### Computed Young's modulus and lattice parameter c for crystals of space group C222_1 that contain oxygen

The 6 crystals of space group C222_1 that contain oxygen in the table below were calculated with MACE-MPA-0+D3(BJ) in MACE 0.3.16, and for each we give the Young's modulus and lattice parameter c.

```
crystal,Young's modulus (GPa),c (Å)
Li2CdSiO4,86,6.37
Na2ZnSiO4,56,7.15
Li2CdGeO4,80,6.51
SnSiO4,27,7.42
Na2ZnSnO4,39,7.51
Na2ZnPbO4,48,7.48
```

Crystals with a higher Young's modulus tend to have a smaller lattice parameter c, though not necessarily without exceptions. Compare Na2ZnSnO4 and SnSiO4. Na2ZnSnO4 has the higher Young's modulus, 39 GPa against 27 GPa, yet the lattice parameter c of Na2ZnSnO4, at 7.51 Å, is larger than the 7.42 Å of SnSiO4. The Young's modulus ranges from 27 GPa for SnSiO4 to 86 GPa for Li2CdSiO4.